# Crystals that contain zirconium: calculated density, formation energy and volume per atom

For this part of the work we calculated the density, formation energy and volume per atom of 19 crystals that contain zirconium, using PBE as implemented in VASP, and the results are collected in the table below.

```
crystal,structure,density (g/cm³),formation energy (eV/atom),volume per atom (Å³)
Zr2TiSiO8,Cmmm,4.785,-3.007,11.174
ZrTiNb2O8,P-42m,5.827,-2.801,10.755
ZrSi3O8,Pm,2.947,-2.755,14.251
Zr2HO3,Pn-3m,5.797,-2.496,11.050
Zr2HfTiN4,Imma,8.400,-1.726,11.486
ZrTa2N3,C2/m,12.244,-1.169,11.191
ZrNbCrN3,I4mm,7.090,-1.047,10.857
ZrTaCN,P4/mmm,10.534,-1.019,11.751
ZrWN2,Imm2,11.171,-0.952,11.263
Zr2NiPt,P2_1/m,9.965,-0.772,18.173
ZrSiN2,Pmmn,6.064,-0.767,10.086
ZrNbSi2,Pmc2_1,6.020,-0.738,16.571
ZrHfGe2,P4/mmm,8.485,-0.671,20.302
Zr2HfSnTe8,P2/m,6.192,-0.652,33.533
Zr4Si3Ge,P2/m,5.817,-0.580,18.619
Zr2CrSi6,C222,4.905,-0.391,15.158
SrZrSi2Ge2,Imm2,4.895,-0.294,21.500
ZrMnOsW,I-4m2,13.763,-0.072,15.691
ZrMnCrOs,I-4m2,10.947,0.064,14.728
```

The volume per atom ranges from 10.086 Å³ for ZrSiN2 up to 33.533 Å³ for Zr2HfSnTe8. As the formation energy becomes higher, the volume per atom generally becomes larger as well, though a few crystals may depart from this pattern. Against this trend, ZrSiN2 combines a higher formation energy than ZrSi3O8 (-0.767 eV/atom versus -2.755 eV/atom) with a volume per atom that is smaller (10.086 Å³ versus 14.251 Å³). The mean volume per atom of the 3 crystals that contain hafnium is 21.774 Å³. The crystals that remain have a mean volume per atom of 13.926 Å³.